### Crystals of space group I4mm: calculated mean nearest-neighbour distances

This memo covers 17 crystals of space group I4mm. Their mean nearest-neighbour distances come from PET-OMat-S calculations run in UPET and are given in the table that follows. Note for newcomers: the mean atomic mass column comes from the chemical formula, not from the calculations.

<table>
<tr><th>crystal</th><th>mean atomic mass (u)</th><th>mean nearest-neighbour distance (Å)</th></tr>
<tr><td>Ta4CrRu3N4</td><td>94.59</td><td>2.14</td></tr>
<tr><td>SrPtSi3</td><td>73.39</td><td>2.61</td></tr>
<tr><td>AlCoRu</td><td>62.33</td><td>2.53</td></tr>
<tr><td>HfW2Si3Ge3</td><td>94.26</td><td>2.67</td></tr>
<tr><td>Sc2Hf2CuAg3</td><td>104.26</td><td>2.88</td></tr>
<tr><td>Sn5Te2SeS2</td><td>99.18</td><td>2.86</td></tr>
<tr><td>Ge4SnTe3Se2</td><td>95.00</td><td>2.75</td></tr>
<tr><td>Li6VBr7Cl</td><td>45.82</td><td>2.66</td></tr>
<tr><td>BaNi2GeSn</td><td>89.21</td><td>2.62</td></tr>
<tr><td>InCu2AuSn2</td><td>112.72</td><td>2.75</td></tr>
<tr><td>TiCoRuSi6</td><td>41.82</td><td>2.42</td></tr>
<tr><td>CoNiIrSi6</td><td>53.15</td><td>2.35</td></tr>
<tr><td>HfMoS5</td><td>62.11</td><td>2.29</td></tr>
<tr><td>KNaMnF4</td><td>27.57</td><td>2.19</td></tr>
<tr><td>NaLuVO4</td><td>44.70</td><td>1.98</td></tr>
<tr><td>AlCoCu</td><td>49.82</td><td>2.46</td></tr>
<tr><td>Co3Ni2W2</td><td>94.55</td><td>2.51</td></tr>
</table>

Of the crystals listed, Sc2Hf2CuAg3 has the largest mean nearest-neighbour distance (2.88 Å) and NaLuVO4 has the smallest mean nearest-neighbour distance (1.98 Å). In most rows, a higher mean atomic mass is paired with a larger mean nearest-neighbour distance. Treat this as a tendency, not a rule. When Ta4CrRu3N4 and Li6VBr7Cl are compared, the tendency is reversed: Ta4CrRu3N4 has the higher mean atomic mass, 94.59 u against 45.82 u, yet its mean nearest-neighbour distance is smaller, 2.14 Å against 2.66 Å. With almost equal mean atomic mass, 94.59 u for Ta4CrRu3N4 and 94.26 u for HfW2Si3Ge3, the two crystals still differ clearly in mean nearest-neighbour distance, at 2.14 Å and 2.67 Å.